**Maximum shift of a host atom and defect formation energy of silicon vacancies**

In this table, 10 silicon vacancies appear with their maximum shift of a host atom and defect formation energy. None of the numbers were measured. All were calculated with MACE-MPA-0 in MACE 0.3.16.

| crystal | crystal structure | defect | max. shift of a host atom (Å) | defect formation energy (eV) |
|---|---|---|---|---|
| Si3Sn | P3m1 | Si vacancy (next to 4 Si), cell of 35 atoms | 2.3 | 0.76 |
| Si3Ge | Imm2 | Si vacancy (next to 1 Ge and 3 Si), +1% biaxial strain in the (010) plane, cell of 31 atoms | 0.8 | 2.55 |
| Si13Ge3 | Cm | Si vacancy (site 11 of 13), cell of 31 atoms | 0.7 | 2.78 |
| Si15Ge | P3m1 | Si vacancy (site 12 of 15), cell of 47 atoms | 0.3 | 2.19 |
| Si11Ge | Cm | Si vacancy (site 3 of 11), cell of 35 atoms | 0.3 | 2.75 |
| SiO2 | I-42d | Si vacancy, +1% biaxial strain in the (001) plane, cell of 23 atoms | 0.3 | 7.25 |
| Si5SnC6 | P3m1 | Si vacancy (site 2 of 5), cell of 47 atoms | 0.3 | 5.81 |
| SiC | P6_3mc | Si vacancy (site 3 of 3), cell of 47 atoms | 0.2 | 5.64 |
| LaSi2 | I4_1/amd | Si vacancy, cell of 29 atoms | 0.1 | -0.70 |
| Pt2Si3 | P6_3/mmc | Si vacancy (6-fold site), cell of 39 atoms | 0.1 | -0.07 |

Knowing the maximum shift of a host atom of a crystal here says little about its defect formation energy. At the top end of the defect formation energy range stands the Si vacancy in SiO2 with 7.25 eV. The bottom end is the Si vacancy in LaSi2 with -0.70 eV. Defect energies refer to atoms exchanged with the pure elements, and every defect is neutral.